On the bulk modulus and lattice parameter a of crystals of space group P-6m2 that contain carbon

What follows is a table of 13 crystals of space group P-6m2 that contain carbon together with their bulk modulus and lattice parameter a. The values are not measured but calculated, using PBEsol as implemented in the unnamed plane-wave code. Of the quantities in the table, only the mean atomic mass is not a calculated result, being given by the formula of each crystal.

```
crystal	bulk modulus (GPa)	mean atomic mass (u)	a (Å)
TiV2CN2	302.88	32	2.795
CrMo3C2N2	371.72	49	2.824
TaW2CN2	393.77	98	2.896
Ta2WCN2	354.96	98	2.926
Nb2WCN2	338.85	68	2.929
TiRuWC	277.51	86	2.941
TiAl2W3C2	205.64	85	2.987
TiAlWC	187.39	68	3.000
TaNbRuC	268.31	97	3.044
Zr5C2N3	220.90	52	3.161
ScGa3C3	121.12	41	3.432
LiIn2TlC2	40.92	77	3.532
ScIn3C3	93.48	61	3.783
```

The lattice parameter a and the bulk modulus tend to run in opposite directions: where the lattice parameter a is larger, the bulk modulus is mostly lower. The tendency does not hold everywhere. Compared with TiV2CN2, TaW2CN2 has the larger lattice parameter a (2.896 Å against 2.795 Å) but a bulk modulus that is higher, 393.77 GPa against 302.88 GPa. The tendency is broken as well by TaNbRuC and TiAl2W3C2. Of the two, TaNbRuC has the larger lattice parameter a (3.044 Å against 2.987 Å), whereas its bulk modulus is higher: 268.31 GPa for TaNbRuC and 205.64 GPa for TiAl2W3C2. It should be kept in mind that such calculations say nothing about whether every one of these crystals can be made. Some exist only on paper.